### Aluminium-doped crystals: maximum atomic spin moment and change in volume per atom

The maximum atomic spin moment and change in volume per atom in the following table were computed in VASP with r2SCAN, for 12 aluminium-doped crystals.

```
crystal	crystal structure	defect	max. spin moment of an atom (μB)	change in volume (%)
SnS2	I-42d	Al-doped, cell of 30 atoms	0.10	-3.33
Mn3Sn	P6_3/mmc	Al-doped, cell of 24 atoms	3.75	-2.24
CrO2	P4_2/mnm	Al-doped, cell of 24 atoms	2.22	-1.04
Cs2CoF6	Fm-3m	Al-doped, cell of 36 atoms	1.05	-0.76
Si2Ge3SnN8	Pm	Al-doped, cell of 28 atoms	0.15	0.60
CoPt	P4/mmm	Al-doped, cell of 32 atoms	2.21	0.77
Si3Sn3N8	C2	Al-doped, cell of 28 atoms	0.13	1.13
Si3Ge3N8	C2	Al-doped, cell of 28 atoms	0.10	1.58
BeCo	CsCl type	Al-doped, cell of 32 atoms	0.94	2.97
Fe5SiB2	I4/mcm	Al-doped, cell of 32 atoms	2.58	3.18
C	Ia-3	Al-doped, cell of 32 atoms	0.33	5.05
Co3Si	P6_3/mmc	Al-doped, cell of 24 atoms	1.41	5.30
```

The smallest change in volume per atom belongs to Al-doped SnS2, at -3.33 %. The largest belongs to Al-doped Co3Si, at 5.30 %. The change in volume per atom does not follow the maximum atomic spin moment in any obvious pattern here. For the 4 crystals that contain tin, the average change in volume per atom is -0.96 %. For all the others it is 2.13 %.